We compute the maximum gap near the Fermi level and maximum atomic spin moment of 7 point defects in crystals that contain tantalum with PBEsol, using SIESTA, and collect the results in the table. The crystal structures stem from an earlier r2SCAN relaxation.

```
crystal    crystal structure                               defect  max. gap near the Fermi level (eV)  max. spin moment of an atom (μB)
Li2TaNbO6                 R3           Hf-doped, cell of 40 atoms                                 3.4                               0.1
SrTa2O6               P4/mmm         Ta vacancy, cell of 35 atoms                                 1.2                               0.3
TaNbAl2O8               Pnc2            W-doped, cell of 48 atoms                                 2.4                               0.6
Sr2TaInO6               C2/m         Sr vacancy, cell of 29 atoms                                 4.1                               0.3
LuTaO4                  P2/c         Ta vacancy, cell of 23 atoms                                 3.0                               1.1
Ba2LaTaO6               Pmm2    Ta interstitial, cell of 31 atoms                                 1.1                               0.5
Ba2TaBiO6                R-3  Ta-on-Ba antisite, cell of 40 atoms                                 1.7                               0.2
```

At 4.1 eV, the maximum gap near the Fermi level of the Sr vacancy in Sr2TaInO6 exceeds that of every other crystal here, and at 1.1 eV, the maximum gap near the Fermi level of the Ta interstitial in Ba2LaTaO6 falls below all the rest. Sorting by the maximum atomic spin moment leaves the maximum gap near the Fermi level without any clear pattern.